For 9 crystals that contain germanium we tabulate the volume per atom and density. These are computed results, obtained with PET-OMat-S using UPET 0.3.1. The mean atomic mass in the table is not a calculated result. It follows directly from the chemical formula.

| crystal | structure | volume per atom (Å³) | mean atomic mass (u) | density (g/cm³) |
|---|---|---|---|---|
| Na6GeS | P-6m2 | 25.99 | 30.3 | 1.938 |
| SmAlGe | I4_1md | 21.89 | 83.3 | 6.320 |
| GdHf2Ge2 | I4/mmm | 21.79 | 131.9 | 10.050 |
| SiGe2 | fluorite | 19.44 | 57.8 | 4.934 |
| Mg2AuGe | F-43m | 18.94 | 79.6 | 6.973 |
| LaNi2Ge2 | Fmmm | 17.52 | 80.3 | 7.611 |
| Zr2Si3Ge | C2 | 17.16 | 56.6 | 5.474 |
| TiNiGe | half-Heusler | 15.12 | 59.7 | 6.558 |
| Si4GeSnPbC5 | Cm | 14.06 | 47.6 | 5.620 |

The largest volume per atom in the table belongs to Na6GeS, at 25.99 Å³, and the smallest to Si4GeSnPbC5, at 14.06 Å³. Sorting the crystals by mean atomic mass does not bring any clear order to the volume per atom.